Calculated minimum direct gaps of crystals of three elements

The table gives minimum direct gaps for 8 crystals of three elements, calculated with PBEsol in Quantum ESPRESSO 7.5. Before these calculations, each structure was relaxed using r2SCAN. Mean atomic mass is taken from the formula rather than calculated.

| crystal | structure | mean atomic mass (u) | minimum direct gap (eV) |
|---|---|---|---|
| CaClF | P6_3/mmc | 31.5 | 5.45 |
| CaCO3 | Pnma | 20.0 | 4.77 |
| Ta3VO10 | Pm | 53.8 | 1.60 |
| K3Cu3As2 | R-3m | 57.2 | 1.24 |
| CdSnO3 | C2/m | 55.8 | 0.75 |
| Ba4Sb2O | I4/mmm | 115.5 | 0.60 |
| Rb2PtI6 | Fm-3m | 125.3 | 0.38 |
| SnPb3Te4 | P4/mmm | 156.3 | 0.31 |

On the whole, the mean atomic mass is lower where the minimum direct gap is larger. Not every pair follows the tendency. CaClF has a larger minimum direct gap than CaCO3 (5.45 eV and 4.77 eV), but its mean atomic mass is higher (31.5 u and 20.0 u).